**Calculated mean nearest-neighbour distance and band gap of crystals that contain scandium**

We calculated the mean nearest-neighbour distance and band gap of 10 crystals that contain scandium using PBEsol as implemented in VASP, and the results are collected in the following table. The column of mean atomic masses is derived from the formulas and is not a result of the calculations.

| crystal | mean nearest-neighbour distance (Å) | band gap (eV) | mean atomic mass (u) |
|---|---|---|---|
| ScHfAg2 (P4/mmm) | 2.9160 | 0.000 | 110 |
| ScRh3 (Cu3Au type) | 2.7381 | 0.000 | 88 |
| ScTaInC (P3m1) | 2.4100 | 0.000 | 88 |
| K2ScTlBr6 (Fm-3m) | 2.9479 | 2.700 | 81 |
| Ba2ScCu3O7 (Pmmm) | 2.0492 | 0.000 | 48 |
| ScZr2N3 (Immm) | 2.2515 | 0.000 | 45 |
| CaSc2HfO6 (P4/mmm) | 2.1149 | 1.650 | 40 |
| Sc3AlN (Pm-3m) | 2.3691 | 0.000 | 35 |
| Sc3C2Cl (P-3m1) | 2.3321 | 0.381 | 32 |
| Sc3Ti2N3O4 (Immm) | 1.9613 | 0.385 | 28 |

The mean nearest-neighbour distance is largest for K2ScTlBr6 (2.9479 Å) and smallest for Sc3Ti2N3O4 (1.9613 Å). Across the table, the mean atomic mass generally follows the mean nearest-neighbour distance: where the mean nearest-neighbour distance is larger, the mean atomic mass is usually higher too. For Sc3AlN and Ba2ScCu3O7 the tendency does not hold. With 2.3691 Å, the mean nearest-neighbour distance of Sc3AlN is larger than the 2.0492 Å of Ba2ScCu3O7, yet its mean atomic mass, 35 u, is lower than 48 u. A further exception concerns Sc3C2Cl and CaSc2HfO6: although Sc3C2Cl has the larger mean nearest-neighbour distance (2.3321 Å against 2.1149 Å), its mean atomic mass of 32 u is lower than the 40 u found for CaSc2HfO6.